## Calculated effective electron mass and minimum direct gap for crystals of three elements

The table lists 10 crystals of three elements with their effective electron mass and minimum direct gap. We calculated these values with PBEsol+D3, using GPAW 26.7.0. All structures had been relaxed with PBE before these calculations. The mean atomic mass follows from the composition. It is not an output of the calculations.

```
crystal,mean atomic mass (u),electron mass (mₑ),minimum direct gap (eV)
Al2TeO6 (Cmmm),31,0.26,0.43
Al4SbAs3 (Cm),57,0.10,0.91
Si2As2O (Cmc2_1),44,0.43,1.44
Si2P2O (Cmc2_1),27,0.48,1.73
SiSb2O7 (P6_3/m),38,0.43,1.78
LiBeSb (P6_3/mmc),46,0.31,1.85
CaZn3S4 (Amm2),46,0.19,1.85
Si3Ge3N8 (Imm2),30,0.37,2.00
LiBeAs (P6_3/mmc),30,0.32,2.33
CaMgC4 (Cm),19,0.50,2.89
```

We observe an inverse trend between the mean atomic mass and the effective electron mass. Exceptions may occur. An exception appears for Si2As2O and LiBeAs. Their mean atomic masses are 44 u and 30 u, so the mean atomic mass of Si2As2O is higher. Their effective electron masses are 0.43 mₑ and 0.32 mₑ, so the effective electron mass of Si2As2O is larger. CaMgC4 has the largest effective electron mass in the table, at 0.50 mₑ. Al4SbAs3 has the smallest, at 0.10 mₑ.